**Transverse speed of sound and Young's modulus in crystals that contain indium**

Calculations with PET-MAD-S 1.6 in UPET 0.3.1 gave the transverse speed of sound and Young's modulus of 12 crystals that contain indium. The table shows the results.

```
crystal               transverse speed of sound (km/s)  Young's modulus (GPa)
InCu2Pd2SnBi2 (P3m1)                              1.57                  67.27
ScInN2 (Pmmm)                                     4.34                 306.71
GaIn3Tl4C6 (Pm)                                   1.99                  90.93
GaInBiP (P3m1)                                    1.67                  45.60
In5Sb3P2 (R3m)                                    2.04                  58.00
Al4In2As5P (Pm)                                   2.86                  88.66
GaInTeS2 (Cc)                                     1.91                  38.86
Al2Ga3In2BP8 (Pm)                                 3.55                 120.95
Al3Ga2InP6 (Cm)                                   3.61                 111.53
Zn2Ga3InTe8 (C2)                                  1.93                  51.12
In3SbP2 (C222_1)                                  2.29                  69.67
Sc3AlInN5 (R3m)                                   5.10                 337.37
```

Crystals with a higher Young's modulus mostly have a higher transverse speed of sound as well. InCu2Pd2SnBi2 and GaInTeS2 break the pattern. The Young's modulus is 67.27 GPa for InCu2Pd2SnBi2 and 38.86 GPa for GaInTeS2. The transverse speed of sound is 1.57 km/s for InCu2Pd2SnBi2 and 1.91 km/s for GaInTeS2, so that of InCu2Pd2SnBi2 is lower. GaIn3Tl4C6 and In3SbP2 also break the trend. GaIn3Tl4C6 has the higher Young's modulus, 90.93 GPa compared with 69.67 GPa. But its transverse speed of sound, 1.99 km/s, is lower than the 2.29 km/s of In3SbP2. The lowest Young's modulus belongs to GaInTeS2 (38.86 GPa). The highest belongs to Sc3AlInN5 (337.37 GPa). Some of these crystals exist only on paper. Calculations of this kind do not show which of them can be made.